Calculated band gaps of crystals of space group F-43m that contain oxygen

The table below lists the band gaps of 14 crystals of space group F-43m that contain oxygen, as calculated with PBEsol in CP2K. Relaxation of the crystal structures had been carried out with r2SCAN in advance. Unlike the other columns, the mean atomic mass was not calculated but derived from the formula.

| crystal | band gap (eV) | mean atomic mass (u) |
|---|---|---|
| SrNiWPbO6 | 1.2 | 63.33 |
| BaSrZrPbO6 | 2.5 | 61.94 |
| SrZrSnPbO6 | 3.3 | 60.07 |
| BaSrHfNbO6 | 0.0 | 59.23 |
| BaSrZrHfO6 | 3.3 | 59.07 |
| BaSrZrSnO6 | 4.1 | 53.09 |
| BaSrZrNbO6 | 0.0 | 50.51 |
| SrCaZrHfO6 | 3.4 | 49.34 |
| BaSrZrGeO6 | 4.0 | 48.48 |
| KBaNbSnO6 | 3.2 | 48.40 |
| BaSrTiNbO6 | 0.0 | 46.17 |
| KBaZrNbO6 | 2.3 | 45.66 |
| LaTiAlSnO6 | 1.9 | 42.85 |
| BaNaTiNbO6 | 1.6 | 39.71 |

In this set of crystals, the band gap shows no clear dependence on the mean atomic mass.